For 10 zinc-doped crystals, we calculated the change in volume per atom and maximum gap near the Fermi level with PBE as implemented in the unnamed code.

| crystal | crystal structure | defect | change in volume (%) | max. gap near the Fermi level (eV) |
|---|---|---|---|---|
| GaInP2 | R3m | Zn-doped, cell of 28 atoms | -2.1 | 0.6 |
| Al2Os | I4/mmm | Zn-doped, −1.6% biaxial strain in the (001) plane, cell of 48 atoms | 0.0 | 0.4 |
| MnAl2O4 | spinel | Zn-doped, cell of 28 atoms | 0.7 | 2.2 |
| Ag3Br2Cl | P-3m1 | Zn-doped, cell of 24 atoms | -0.3 | 0.4 |
| InCuPI | I2_12_12_1 | Zn-doped, cell of 32 atoms | 1.1 | 0.3 |
| Mg3TeS2 | P3m1 | Zn-doped, cell of 24 atoms | -1.1 | 1.3 |
| ScInSi2O7 | C2 | Zn-doped, cell of 44 atoms | -0.5 | 3.6 |
| GaInCdSe4 | I-4 | Zn-doped, cell of 35 atoms | -0.4 | 1.1 |
| LiTaO3 | R3c | Zn-doped, cell of 70 atoms | 0.5 | 3.6 |
| TlI | I4/mmm | Zn-doped, +1% biaxial strain in the (001) plane, cell of 32 atoms | -1.0 | 1.3 |

The 3 crystals that contain oxygen have a mean maximum gap near the Fermi level of 3.1 eV, compared with 0.8 eV for the others. The change in volume per atom does not follow the maximum gap near the Fermi level in any clear way here.